## Calculated density of states near the Fermi level and maximum atomic spin moment for manganese vacancies

This table collects calculated density of states near the Fermi level and maximum atomic spin moment for 8 manganese vacancies. The method throughout is PBEsol, and the program is GPAW.

```
crystal	crystal structure	defect	DOS within 0.4 eV of the Fermi level (states/eV per atom)	max. spin moment of an atom (μB)
MnAu	CsCl type	Mn vacancy, cell of 31 atoms	0.59	3.8
Mn2As	P4/nmm	Mn vacancy (12-fold site), cell of 23 atoms	0.76	2.8
MnCrO4	Cmmm	Mn vacancy, cell of 23 atoms	0.40	2.4
MnO2	rutile	Mn vacancy, cell of 23 atoms	0.47	2.2
MnB2	P6/mmm	Mn vacancy, cell of 23 atoms	0.32	2.2
MnAlGe	P4/nmm	Mn vacancy, cell of 23 atoms	0.48	2.1
MnS2	Pa-3	Mn vacancy, cell of 23 atoms	0.61	1.4
MnGa4	Im-3m	Mn vacancy, cell of 29 atoms	0.43	0.6
```

Knowing the density of states near the Fermi level of a crystal here tells one little about its maximum atomic spin moment. Among these crystals the density of states near the Fermi level is highest for the Mn vacancy in Mn2As and lowest for the Mn vacancy in MnB2, with values of 0.76 states/eV per atom and 0.32 states/eV per atom.